For 15 films that contain gallium, electron affinity and band gap were calculated with PBE in SIESTA. The table sums up what came out. We did not relax the structures in this step. That had already been done with PBEsol.

```
crystal           crystal structure                    film  electron affinity (eV)  band gap (eV)
GaIn4P5(100)                   Imm2                   6.1 Å                   4.499          0.599
Al4GaAs5(010)                  Imm2                  10.1 Å                   4.317          0.794
AlGa2SbP2(11-20)                  –  8 Å, Sb at the surface                   3.947          0.916
GaAs(10-10)                wurtzite                  13.9 Å                   3.848          0.961
AlGa4SbAs4(010)                  Cm                   8.2 Å                   3.834          0.986
GaSb(110)               zinc blende                   4.3 Å                   3.613          1.043
GaInN2(010)                  Pmc2_1                   5.8 Å                   3.964          1.048
AlGaIn2As4(010)                  Cm                   8.3 Å                   3.782          1.163
Ga3SbAsP(11-20)                P3m1                   4.1 Å                   3.522          1.549
GaInO3(100)                    C2/m                  19.0 Å                   4.838          1.716
GaN(10-10)                 wurtzite                  11.0 Å                   3.845          1.723
ScGaHgO4(11-20)                 R3m                   6.7 Å                   4.199          1.738
Sc2AlGaN4(11-20)               P3m1                   5.0 Å                   2.371          1.769
Al2Ga3As2P3(100)               Imm2                   3.9 Å                   3.494          1.859
Ga2O3(100)                     C2/m                  11.9 Å                   4.831          2.162
```

There is no obvious pattern connecting band gap with electron affinity in the table. Taking the 3 crystals that contain oxygen as one group, their mean electron affinity is 4.623 eV, while the rest of the table averages 3.753 eV.